### Table of volume per atom and density, crystals of space group Cmc2_1

Calculated volume per atom and density for 9 crystals of space group Cmc2_1 follow. Method: LDA, program: VASP. The mass column is derived from the formula alone.

```
crystal     volume per atom (Å³)  mean atomic mass (u)  density (g/cm³)
GaInO3                     11.91                    47             6.49
Na2SiO3                    12.30                    20             2.75
LaTaO4                     13.17                    64             8.06
LaSbO4                     13.26                    54             6.78
WP2                        14.37                    82             9.47
MnSe                       21.53                    67             5.16
CsHgSbSe2S                 29.08                   108             6.14
CsHgSbSe3                  29.75                   115             6.44
Ba2YGaTe5                  33.41                   119             5.92
```

As a rule, the volume per atom is larger in crystals whose mean atomic mass is higher. GaInO3 and Na2SiO3 break the pattern. Mean atomic mass: 47 u for GaInO3, 20 u for Na2SiO3. Volume per atom: 11.91 Å³ for GaInO3, 12.30 Å³ for Na2SiO3, so the volume per atom of GaInO3 is smaller. The 4 crystals that contain oxygen have a mean volume per atom of 12.66 Å³. The others average 25.63 Å³. Ba2YGaTe5 has the largest volume per atom, 33.41 Å³. GaInO3 has the smallest, 11.91 Å³.